The values in the following table, the longitudinal speed of sound, lattice parameter b and transverse speed of sound of 6 crystals of space group C222 that contain silver, were obtained from MACE-MPA-0 calculations in MACE.

| crystal | longitudinal speed of sound (km/s) | b (Å) | transverse speed of sound (km/s) |
|---|---|---|---|
| AgAuBi8 | 2.3 | 13.12 | 0.73 |
| In8AgAu | 2.4 | 12.10 | 0.78 |
| CoAgSn8 | 3.1 | 11.58 | 1.41 |
| Al8CuAg3 | 4.8 | 8.90 | 2.04 |
| Al8NiAgIr2 | 5.4 | 8.46 | 2.56 |
| Al8Cu3Ag | 5.5 | 8.65 | 2.60 |

Crystals with a higher transverse speed of sound tend to have a smaller lattice parameter b. Not every pair fits, however. Compared with Al8NiAgIr2, Al8Cu3Ag has the higher transverse speed of sound, 2.60 km/s against 2.56 km/s, and still its lattice parameter b of 8.65 Å is larger than the 8.46 Å of Al8NiAgIr2. A mean lattice parameter b of 8.67 Å belongs to the 3 crystals that contain aluminium, and one of 12.27 Å to all the others. Among these crystals, Al8NiAgIr2 has the smallest lattice parameter b, 8.46 Å, and AgAuBi8 the largest, 13.12 Å.